Results on surface energy, electron affinity, ionisation energy and band gap for films with (001) faces that contain oxygen

The table below lists surface energy, electron affinity, ionisation energy and band gap for 6 films with (001) faces that contain oxygen, all calculated at the PBE level with ABINIT 10.8.3.

| crystal | crystal structure | film | surface energy (J/m²) | electron affinity (eV) | ionisation energy (eV) | band gap (eV) |
|---|---|---|---|---|---|---|
| MgO(001) | rock salt | 4.3 Å | 0.888 | 1.96 | 5.295 | 3.33 |
| Al2O3(001) | C2/m | 5.5 Å | 0.943 | 3.58 | 6.542 | 2.97 |
| YTaO4(001) | P2_1/c | 11.3 Å | 0.978 | 2.25 | 6.122 | 3.87 |
| TiGe2O6(001) | C2 | 5.9 Å | 1.433 | 4.98 | 7.804 | 2.82 |
| TaNO(001) | P2_1/c | 7.7 Å | 1.527 | 4.93 | 6.882 | 1.95 |
| LiAlO2(001) | P4_12_12 | 9.4 Å | 1.577 | 2.49 | 6.290 | 3.80 |

Without exception, the order by ionisation energy matches the order by electron affinity. For electron affinity, the range runs from 1.96 eV for MgO(001) up to 4.98 eV for TiGe2O6(001).